For 12 films that contain niobium, the table gives mean nearest-neighbour distance, surface energy and work function. The values come from r2SCAN calculations that I run in the unnamed code.

| crystal | crystal structure | film | mean nearest-neighbour distance (Å) | surface energy (J/m²) | work function (eV) |
|---|---|---|---|---|---|
| NbS(11-20) | NiAs type | 8.1 Å | 2.437 | 1.180 | 3.915 |
| TiNbC2(110) | P4/mmm | 6.6 Å | 2.145 | 1.583 | 3.645 |
| NbWSi2C4(11-20) | P3m1 | 7.8 Å | 1.902 | 1.941 | 4.184 |
| Nb2N3(10-10) | P-3m1 | 5.2 Å | 1.780 | 2.050 | 3.848 |
| Ti5Nb(010) | Cm | 5.7 Å | 2.700 | 2.068 | 3.402 |
| TaNb4Ru5(100) | C2/m | 19.9 Å | 2.610 | 2.470 | 3.956 |
| NbMo(010) | Cmmm | 6.9 Å | 2.729 | 2.716 | 4.690 |
| NbMoN2(11-20) | P3m1 | 4.4 Å | 2.057 | 2.723 | 3.735 |
| Ta2NbW5(100) | I4/mmm | 9.0 Å | 2.715 | 3.172 | 4.760 |
| Nb4C3(11-20) | R-3m | 4.7 Å | 2.066 | 3.182 | 3.617 |
| NbMo5(100) | P2/m | 11.0 Å | 2.608 | 3.291 | 3.892 |
| TaNb2N3(11-20) | P-6m2 | 4.4 Å | 2.093 | 3.305 | 4.060 |

Of all the crystals here, TaNb2N3(11-20) comes out with the highest surface energy (3.305 J/m²), while NbS(11-20) has the lowest (1.180 J/m²). Here the mean nearest-neighbour distance and the surface energy seem unrelated, at least in any way the table makes clear.